## Computed effective hole mass and band gap of selected crystals that contain cadmium

This table gives the effective hole mass and band gap of 17 crystals that contain cadmium, as obtained from GLLB-SC calculations carried out in GPAW 26.7.0. The crystal structures used here had been relaxed beforehand with r2SCAN. The mean atomic mass in the table is not a result of the calculations. It follows directly from the chemical formula.

```
crystal           structure  hole mass (mₑ)  mean atomic mass (u)  band gap (eV)
MgZnCd4Te6               Cm           0.249                 108.7            1.7
CdSe            zinc blende           0.236                  95.7            1.4
Cd2Bi2S4IBr              Cm           1.605                  97.8            3.1
Be3Cd3SeS5             P3m1           0.657                  50.3            3.0
Zn3Cd2HgS6               P1           0.420                  67.8            2.4
MgZnCdHgTe4            Aem2           0.222                 114.1            1.4
Cd2HgSeS2              Imm2           0.235                  94.8            1.0
ZnCdSeS                  Pm           0.339                  72.2            1.9
MgCd5SeS5                Cm           0.557                  68.8            2.5
ZnCd3Te3Se             Amm2           0.215                 108.0            1.3
CdPbTe2                P3m1           0.518                 143.7            1.6
MgZn3Cd4Te5Se3           Pm           0.266                  96.6            1.4
ZnCd3Te2Se2            Amm2           0.205                 102.0            1.1
MgZnCd2Hg2Te6            C2           0.173                 123.4            1.0
Mg2Cd3Hg3Se8           P222           0.253                 101.2            1.2
MgCd2Se2S              P2_1           0.497                  73.2            2.9
ZnCd3Te4                 Cm           0.240                 114.1            1.4
```

Of all entries, Cd2Bi2S4IBr shows the largest effective hole mass, at 1.605 mₑ, while MgZnCd2Hg2Te6 shows the smallest effective hole mass, at 0.173 mₑ. Looking down the table, one sees that the effective hole mass mostly follows the band gap: crystals with a larger band gap usually have a larger effective hole mass.

A comparison of MgZnCdHgTe4 with Mg2Cd3Hg3Se8 runs against this tendency: MgZnCdHgTe4 has a larger band gap (1.4 eV against 1.2 eV), and yet its effective hole mass, 0.222 mₑ, is smaller than the 0.253 mₑ of Mg2Cd3Hg3Se8. For the 7 crystals that contain sulfur, the mean effective hole mass comes to 0.616 mₑ. The other crystals give a mean of 0.258 mₑ.